**Computed density of states near the Fermi level, defect formation energy and maximum shift of a host atom for a set of point defects in crystals that contain nitrogen**

For 11 point defects in crystals that contain nitrogen I computed the density of states near the Fermi level, defect formation energy and maximum shift of a host atom with PBEsol in Quantum ESPRESSO 7.5. The table gives the results.

```
crystal  crystal structure                                                                defect  DOS within 0.4 eV of the Fermi level (states/eV per atom)  defect formation energy (eV)  max. shift of a host atom (Å)
TaNb4N5              P-6m2                                   Nb-on-Ta antisite, cell of 40 atoms                                                       0.12                           0.0                          0.012
ZrTi2N3              P-3m1                                   Zr-on-Ti antisite, cell of 24 atoms                                                       0.36                           0.3                          0.064
V4C3N                Pm-3m                                           N vacancy, cell of 31 atoms                                                       0.59                           1.4                          0.151
TaMoN2               P-3m1                                          Ta vacancy, cell of 35 atoms                                                       0.32                           1.8                          0.111
Ti5C2N3               R-3m                                      O interstitial, cell of 41 atoms                                                       0.32                           2.2                          0.211
Hf4CN2                Cmme                            Hf vacancy (next to 4 N), cell of 27 atoms                                                       0.39                           2.8                          0.092
ZrTi4N5               R-3m                                          Zr vacancy, cell of 39 atoms                                                       0.37                           2.9                          0.073
ZrTiN2               P-6m2                                           N vacancy, cell of 35 atoms                                                       0.33                           3.2                          0.146
HfNbCN              P4/mmm  N vacancy, +1.5% biaxial strain in the (001) plane, cell of 31 atoms                                                       0.36                           3.3                          0.070
Zr6CN5               P-3m1                             N vacancy (site 2 of 3), cell of 35 atoms                                                       0.31                           3.5                          0.087
HfMoCN                P3m1                                           N vacancy, cell of 35 atoms                                                       0.42                           3.8                          0.030
```

The density of states near the Fermi level ranges from 0.12 states/eV per atom for the Nb-on-Ta antisite in TaNb4N5 to 0.59 states/eV per atom for the N vacancy in V4C3N. Knowing the density of states near the Fermi level of a crystal here says little about its defect formation energy. Taking the 6 crystals that contain carbon separately, I get a mean density of states near the Fermi level of 0.40 states/eV per atom. The other crystals average 0.30 states/eV per atom.

I treat the defects as neutral and give their energies for exchange of atoms with the pure elements.